**Band gap, mean nearest-neighbour distance and electron affinity of films that contain gallium**

The table below collects the band gap, mean nearest-neighbour distance and electron affinity for 12 films that contain gallium, computed with PBE in VASP.

```
crystal              crystal structure                    film  band gap (eV)  mean nearest-neighbour distance (Å)  electron affinity (eV)
Ga2In2SbAsN2(11-20)                  –  8 Å, Sb at the surface          0.420                                 2.12                   4.425
Al2GaSb2As(100)                   Imm2                  10.7 Å          0.700                                 2.55                   4.191
Ga2SbP(110)                          –   9 Å, P at the surface          0.319                                 2.49                   4.547
Al2GaIn2Sb5(100)                  Imm2                   9.1 Å          0.840                                 2.72                   3.861
Al2Ga2InAs5(11-20)                 R3m                   8.2 Å          1.133                                 2.49                   3.969
Al2Ga3Sb3As2(11-20)                R3m                   6.4 Å          0.200                                 2.58                   4.678
AlGa2In3N6(10-10)                 P31m                  10.1 Å          0.819                                 1.97                   4.561
Al2GaP3(100)                     I-4m2                   5.8 Å          0.514                                 2.36                   5.069
GaIn3Sb4(010)                       Cm                   9.2 Å          0.658                                 2.78                   3.914
Ga2Ge2O7(001)                     C2/c                   4.6 Å          2.668                                 1.77                   4.186
Al2Ga2PN3(110)                    Fmm2                   7.2 Å          0.504                                 1.92                   3.829
Ga2InAsP2(100)                    Imm2                   4.0 Å          1.776                                 2.38                   3.597
```

Here the band gap doesn't say much about the mean nearest-neighbour distance, and the two don't line up in any clear way. Nothing in the table has a mean nearest-neighbour distance above that of GaIn3Sb4(010), 2.78 Å, or below that of Ga2Ge2O7(001), 1.77 Å.